# The minimum direct gap, ionisation energy and electron affinity of films with (110) faces from calculation

The table lists the minimum direct gap, ionisation energy and electron affinity of 9 films with (110) faces. All values were calculated with PBE+D3(BJ) in SIESTA.

| crystal | crystal structure | film | minimum direct gap (eV) | ionisation energy (eV) | electron affinity (eV) |
|---|---|---|---|---|---|
| Rb2KCl3(110) | – | 8 Å, Rb at the surface | 4.7 | 5.0 | 0.3 |
| KCl(110) | – | 8 Å, K at the surface | 4.5 | 5.3 | 0.7 |
| Li2O(110) | antifluorite | 14.7 Å | 3.8 | 4.9 | 1.0 |
| KNa2Cl3(110) | – | 8 Å, Na at the surface | 3.5 | 5.8 | 2.3 |
| SnC(110) | zinc blende | 3.6 Å, H-capped | 3.4 | 5.0 | 2.0 |
| CaGeN2(110) | I-42d | 7.7 Å | 1.8 | 4.3 | 2.5 |
| AlP(110) | zinc blende | 7.8 Å | 1.8 | 5.6 | 4.2 |
| InP(110) | zinc blende | 10.4 Å | 1.2 | 5.0 | 3.9 |
| Ba2AgSb(110) | Heusler | 8.9 Å | 0.3 | 2.4 | 2.2 |

Crystals with a larger minimum direct gap mostly have a smaller electron affinity. An exception appears with AlP(110) and Ba2AgSb(110). With 1.8 eV, AlP(110) has the larger minimum direct gap, while Ba2AgSb(110) has 0.3 eV. The electron affinity of AlP(110), 4.2 eV, is larger than the 2.2 eV of Ba2AgSb(110). The 3 crystals that contain potassium have a mean electron affinity of 1.1 eV. The others have a mean of 2.6 eV.